# Crystals of space group I4/mmm: elastic constant C11 and maximum zone-centre phonon frequency without LO shift

Calculations with PET-OMAD-S in UPET give the elastic constant C11 and maximum zone-centre phonon frequency without LO shift of the 11 crystals of space group I4/mmm listed in the table below.

```
crystal,C11 (GPa),"max. phonon at Γ, no LO shift (cm⁻¹)"
Na2Mg5Sn3,46.34,260
V2Se5,55.99,315
ZrTa2Nb2N5,480.07,628
Mg2Sb,77.54,263
LaScP,168.55,325
HfTa2Nb2N5,488.24,632
YIn2BN4,170.30,963
Ba3Lu2S6,74.75,349
LaCd4,48.70,170
TiTa2Nb2N5,477.62,608
Ti2NbN3,443.78,593
```

As a broad tendency, the crystals with the higher elastic constant C11 are also those with the higher maximum zone-centre phonon frequency without LO shift, but the tendency admits exceptions. One departure from the rule is found in ZrTa2Nb2N5, whose elastic constant C11 of 480.07 GPa is higher than the 170.30 GPa of YIn2BN4, while its maximum zone-centre phonon frequency without LO shift of 628 cm⁻¹ is lower than the 963 cm⁻¹ of YIn2BN4. Averaged over the 4 crystals that contain niobium, the elastic constant C11 comes to 472.43 GPa, compared with 91.74 GPa for the rest. Compare LaScP and YIn2BN4, whose elastic constant C11 values, 168.55 GPa and 170.30 GPa, nearly coincide. The maximum zone-centre phonon frequency without LO shift is 325 cm⁻¹ for LaScP and 963 cm⁻¹ for YIn2BN4, a clear difference.